**Ionisation energy and minimum direct gap of films that contain silicon**

Listed below are the ionisation energy and minimum direct gap of 6 films that contain silicon. The values were calculated with Quantum ESPRESSO at the HSE06 level. All calculations were carried out on structures previously relaxed with r2SCAN.

| crystal | crystal structure | film | ionisation energy (eV) | minimum direct gap (eV) |
|---|---|---|---|---|
| TiSiO4(010) | Pmc2_1 | 15.3 Å | 7.58 | 4.72 |
| SiO2(001) | rutile | 9.4 Å | 7.86 | 4.43 |
| SiC(10-10) | P6_3mc | 5.3 Å, H-capped | 5.73 | 4.26 |
| TiSi3C4(11-20) | P3m1 | 6.3 Å | 5.37 | 1.95 |
| La3SiI5(010) | P-1 | 8.7 Å | 4.22 | 1.00 |
| CrSi2(0001) | P6_222 | 10.5 Å | 4.21 | 0.45 |

A broad positive correlation between minimum direct gap and ionisation energy is observed, with a larger minimum direct gap mostly going together with a higher ionisation energy. An exception is provided by TiSiO4(010) and SiO2(001): TiSiO4(010) has the larger minimum direct gap (4.72 eV against 4.43 eV), yet its ionisation energy is lower (7.58 eV against 7.86 eV). With 7.86 eV, the ionisation energy of SiO2(001) is the highest in the set. The lowest ionisation energy, 4.21 eV, is calculated for CrSi2(0001).